Here we compare 6 point defects in crystals that contain bismuth by their change in volume per atom and substitution energy. All values come from calculations with PBE+D3(BJ) in CP2K.

```
crystal     crystal structure                      defect  change in volume (%)  substitution energy (eV)
Bi4SeS                  P-3m1  Te-doped, cell of 36 atoms                   1.6                      0.39
BiSb3Te5S                 R3m  Se-doped, cell of 40 atoms                  -0.7                     -0.15
Ga4BiSb3                P-4m2  Zn-doped, cell of 32 atoms                  -0.4                      0.29
K3BiO3                  P2_13  Pb-doped, cell of 28 atoms                   0.0                      1.29
In2BiSbTe6                 Cm  Pb-doped, cell of 30 atoms                   0.4                      0.33
Bi5Sb3                    R3m  As-doped, cell of 32 atoms                  -0.8                      0.12
```

The lowest substitution energy belongs to Se-doped BiSb3Te5S (-0.15 eV), the highest substitution energy to Pb-doped K3BiO3 (1.29 eV). As a rule, the substitution energy is higher where the change in volume per atom is larger. The tendency does not hold for Te-doped Bi4SeS and Pb-doped K3BiO3. Although Te-doped Bi4SeS has a larger change in volume per atom (1.6 % against 0.0 %), its substitution energy is lower than that of Pb-doped K3BiO3 (0.39 eV against 1.29 eV).

All defects here carry no charge, and their energies assume that atoms are exchanged with the pure elements.